Calculated electron affinity, surface energy, minimum direct gap and ionisation energy of films with (11-20) faces

Calculations with PBEsol, run in VASP, provide the electron affinity, surface energy, minimum direct gap and ionisation energy of the 11 films with (11-20) faces below.

| crystal | crystal structure | film | electron affinity (eV) | surface energy (J/m²) | minimum direct gap (eV) | ionisation energy (eV) |
|---|---|---|---|---|---|---|
| Al2GaIn2P5(11-20) | R3m | 8.0 Å | 4.20 | 0.767 | 1.6 | 5.5 |
| Ga5As2P3(11-20) | R3m | 7.8 Å | 4.17 | 0.766 | 1.5 | 5.2 |
| Si2GeC(11-20) | P3m1 | 3.5 Å | 4.48 | 0.762 | 0.3 | 4.7 |
| AlGa2As3(11-20) | P3m1 | 4.0 Å | 3.76 | 0.597 | 1.7 | 5.4 |
| In3As2P(11-20) | P3m1 | 8.5 Å | 4.03 | 0.562 | 1.0 | 5.0 |
| GaIn4Sb3As2(11-20) | R3m | 6.7 Å | 4.53 | 0.492 | 0.5 | 4.7 |
| Zn2CdSe2S(11-20) | P3m1 | 10.1 Å | 4.08 | 0.408 | 1.7 | 5.8 |
| Mg2PCl(11-20) | P-6m2 | 4.5 Å | 3.36 | 0.324 | 2.3 | 5.3 |
| Pb5TeSe4(11-20) | R-3m | 4.4 Å | 3.38 | 0.272 | 1.5 | 4.8 |
| CdTe(11-20) | wurtzite | 4.6 Å | 3.28 | 0.221 | 2.3 | 5.6 |
| ZnHg4Te4Se(11-20) | R3m | 4.5 Å | 3.75 | 0.151 | 1.4 | 5.1 |

In most pairs of crystals, the one with the larger minimum direct gap also has the higher ionisation energy. Mg2PCl(11-20) runs against this trend. Its minimum direct gap is larger than that of Al2GaIn2P5(11-20) (2.3 eV against 1.6 eV), yet its ionisation energy is lower (5.3 eV against 5.5 eV). Averaged over the 3 crystals that contain indium, the minimum direct gap is 1.0 eV. The remaining crystals average 1.6 eV.